# Maximum shift of a host atom, maximum atomic spin moment, gap between filled and empty levels and outward shift of the neighbours of point defects in crystals that contain oxygen

Calculated values of maximum shift of a host atom, maximum atomic spin moment, gap between filled and empty levels and outward shift of the neighbours for 6 point defects in crystals that contain oxygen follow. Method: PBEsol. Program: Quantum ESPRESSO.

| crystal | crystal structure | defect | max. shift of a host atom (Å) | max. spin moment of an atom (μB) | gap between filled and empty levels (eV) | mean outward shift of neighbours (Å) |
|---|---|---|---|---|---|---|
| LaYP2O8 | I-4m2 | P vacancy (site 1 of 2), cell of 35 atoms | 1.55 | 0.3 | 0.74 | −0.307 |
| AlGaIn2O6 | R3 | In vacancy (site 2 of 2), cell of 39 atoms | 0.41 | 0.4 | 0.00 | 0.151 |
| WMoO6 | P4/n | W vacancy, cell of 31 atoms | 1.78 | 0.3 | 0.10 | −0.421 |
| Si2CO6 | C2 | Si vacancy, cell of 35 atoms | 0.35 | 0.6 | 0.07 | −0.126 |
| Hf3TiO8 | P-43m | Hf vacancy, cell of 23 atoms | 0.27 | 0.5 | 0.00 | 0.229 |
| HfO2 | P4_2/nmc | Hf vacancy, +3% biaxial strain in the (001) plane, cell of 23 atoms | 0.22 | 0.6 | 0.21 | 0.148 |

As a rule, the maximum atomic spin moment is smaller where the maximum shift of a host atom is larger. The tendency fails for the Si vacancy in Si2CO6 compared with the Hf vacancy in Hf3TiO8: maximum shift of a host atom 0.35 Å against 0.27 Å, yet maximum atomic spin moment 0.6 μB against 0.5 μB, so its maximum atomic spin moment is larger despite its larger maximum shift of a host atom.